The table covers 11 crystals that contain tellurium. For each one it lists the formation energy, volume per atom and band gap, as calculated in Quantum ESPRESSO with vdW-DF3-opt1.

```
crystal	structure	formation energy (eV/atom)	volume per atom (Å³)	band gap (eV)
GeSb2Te4	I-4m2	0.003	31.27	0.00
GeBi2Te4	I-4m2	-0.046	32.87	0.00
Ge2Sb2Te5	P-3m1	-0.094	29.72	0.00
InGeTe3	P-31m	-0.167	31.33	0.22
AsTeI	P3m1	-0.291	31.25	0.96
CdSn4Te5	I4	-0.312	30.90	0.00
Sn2TeSe	Pmn2_1	-0.361	29.10	0.24
ScGeBiTe4	I-4m2	-0.414	31.07	0.00
Ga2TeSeS	Cc	-0.540	26.52	1.58
TiTe2	P6_3/mmc	-0.604	27.05	0.00
TiTe2	CdI2 type	-0.725	26.11	0.00
```

On the whole, volume per atom and formation energy move in the same direction here. Crystals with a larger volume per atom mostly show a higher formation energy. A counterexample is AsTeI, which has a larger volume per atom than Ge2Sb2Te5 (31.25 Å³ against 29.72 Å³) and still a formation energy that is lower (-0.291 eV/atom against -0.094 eV/atom).